Calculated bulk modulus, Young's modulus and maximum zone-centre phonon frequency without LO shift for crystals that contain oxygen

The following table gives the bulk modulus, Young's modulus and maximum zone-centre phonon frequency without LO shift for 19 crystals that contain oxygen. These values come from MACE-MPA-0 calculations carried out in MACE. Some of these crystals exist only on paper, and calculations of this kind cannot show whether all of them can be made.

```json
[
  {"crystal": "Pt3PO4F3 (R3)", "bulk modulus (GPa)": 27, "Young's modulus (GPa)": 39.3, "max. phonon at Γ, no LO shift (cm⁻¹)": 941.43},
  {"crystal": "B2AsPO8 (I-4)", "bulk modulus (GPa)": 49, "Young's modulus (GPa)": 107.5, "max. phonon at Γ, no LO shift (cm⁻¹)": 1106.87},
  {"crystal": "K2TiO3 (Immm)", "bulk modulus (GPa)": 74, "Young's modulus (GPa)": 110.0, "max. phonon at Γ, no LO shift (cm⁻¹)": 575.73},
  {"crystal": "La2LuAlO6 (Pm)", "bulk modulus (GPa)": 97, "Young's modulus (GPa)": 97.1, "max. phonon at Γ, no LO shift (cm⁻¹)": 681.60},
  {"crystal": "TiSiN2O (Cm)", "bulk modulus (GPa)": 97, "Young's modulus (GPa)": 142.0, "max. phonon at Γ, no LO shift (cm⁻¹)": 915.15},
  {"crystal": "SrPbO3 (cubic perovskite)", "bulk modulus (GPa)": 111, "Young's modulus (GPa)": 147.1, "max. phonon at Γ, no LO shift (cm⁻¹)": 609.27},
  {"crystal": "CaZnPt3O8 (R3m)", "bulk modulus (GPa)": 120, "Young's modulus (GPa)": 88.2, "max. phonon at Γ, no LO shift (cm⁻¹)": 595.83},
  {"crystal": "Nb4As2O (P-6m2)", "bulk modulus (GPa)": 133, "Young's modulus (GPa)": 70.6, "max. phonon at Γ, no LO shift (cm⁻¹)": 382.28},
  {"crystal": "YV2BiO8 (I-4)", "bulk modulus (GPa)": 135, "Young's modulus (GPa)": 134.9, "max. phonon at Γ, no LO shift (cm⁻¹)": 800.24},
  {"crystal": "KLaHf2O6 (Pmm2)", "bulk modulus (GPa)": 144, "Young's modulus (GPa)": 199.1, "max. phonon at Γ, no LO shift (cm⁻¹)": 761.02},
  {"crystal": "BaPt3O6 (Cmmm)", "bulk modulus (GPa)": 151, "Young's modulus (GPa)": 135.6, "max. phonon at Γ, no LO shift (cm⁻¹)": 583.56},
  {"crystal": "Zr3HfO8 (C222)", "bulk modulus (GPa)": 156, "Young's modulus (GPa)": 97.7, "max. phonon at Γ, no LO shift (cm⁻¹)": 688.14},
  {"crystal": "Lu2CuO4 (I4/mmm)", "bulk modulus (GPa)": 160, "Young's modulus (GPa)": 147.6, "max. phonon at Γ, no LO shift (cm⁻¹)": 630.93},
  {"crystal": "Sc2Ga3In3O12 (R3)", "bulk modulus (GPa)": 160, "Young's modulus (GPa)": 175.4, "max. phonon at Γ, no LO shift (cm⁻¹)": 621.42},
  {"crystal": "LuYAl2O6 (Imm2)", "bulk modulus (GPa)": 179, "Young's modulus (GPa)": 215.4, "max. phonon at Γ, no LO shift (cm⁻¹)": 746.52},
  {"crystal": "Nb3SnPb2O9 (P4/mmm)", "bulk modulus (GPa)": 185, "Young's modulus (GPa)": 131.9, "max. phonon at Γ, no LO shift (cm⁻¹)": 468.05},
  {"crystal": "MgAl2O4 (spinel)", "bulk modulus (GPa)": 186, "Young's modulus (GPa)": 252.6, "max. phonon at Γ, no LO shift (cm⁻¹)": 729.26},
  {"crystal": "Cd2SiSnO6 (Fm-3m)", "bulk modulus (GPa)": 188, "Young's modulus (GPa)": 76.5, "max. phonon at Γ, no LO shift (cm⁻¹)": 875.70},
  {"crystal": "NbRuO4 (Cmmm)", "bulk modulus (GPa)": 203, "Young's modulus (GPa)": 160.9, "max. phonon at Γ, no LO shift (cm⁻¹)": 608.43}
]
```

Ordering the crystals by bulk modulus does not produce a recognizable trend in the maximum zone-centre phonon frequency without LO shift. Nb4As2O and YV2BiO8 have nearly the same bulk modulus (133 GPa and 135 GPa) but clearly different values of the maximum zone-centre phonon frequency without LO shift (382.28 cm⁻¹ and 800.24 cm⁻¹). The mean maximum zone-centre phonon frequency without LO shift is 486.25 cm⁻¹ among the 3 crystals that contain niobium and 741.42 cm⁻¹ among the rest. Values of the maximum zone-centre phonon frequency without LO shift lie between 382.28 cm⁻¹, for Nb4As2O, and 1106.87 cm⁻¹, for B2AsPO8.